## Computed change in volume per atom, maximum gap near the Fermi level and distance to the site's neighbours across point defects in crystals that contain mercury

Below are the calculated change in volume per atom, maximum gap near the Fermi level and distance to the site's neighbours of 6 point defects in crystals that contain mercury. All values were obtained with PBE in the unnamed plane-wave code.

```
crystal        crystal structure                      defect  change in volume (%)  max. gap near the Fermi level (eV)  mean distance to neighbours (Å)
GaInHgTe4                    I-4  Si-doped, cell of 35 atoms                  -1.2                                0.56                           2.5975
MgHgS2                     P-4m2  Au-doped, cell of 32 atoms                  -0.9                                0.80                           2.5063
Zn3Hg2PbSe6                   Cm  Al-doped, cell of 36 atoms                  -0.7                                1.08                           2.4503
Mg2ZnCd4HgTe8               Imm2                    12.5% Sb                  -0.3                                0.34                           2.7714
HgTe                      P3_221  Se-doped, cell of 24 atoms                  -0.1                                0.76                           2.5527
Hg3S2Cl2                   I2_13  Se-doped, cell of 28 atoms                   0.7                                1.92                           2.5504
```

At 1.92 eV, the maximum gap near the Fermi level of Se-doped Hg3S2Cl2 is the largest in the set. That of Mg2ZnCd4HgTe8 with 12.5% Sb, 0.34 eV, is the smallest. In most cases, a larger distance to the site's neighbours goes with a smaller maximum gap near the Fermi level.

Se-doped Hg3S2Cl2 and Au-doped MgHgS2 run against this tendency: Se-doped Hg3S2Cl2 has the larger distance to the site's neighbours (2.5504 Å against 2.5063 Å), yet its maximum gap near the Fermi level is larger (1.92 eV against 0.80 eV). Se-doped HgTe and Se-doped Hg3S2Cl2 have nearly the same distance to the site's neighbours (2.5527 Å and 2.5504 Å), but their maximum gap near the Fermi level differs clearly: 0.76 eV against 1.92 eV.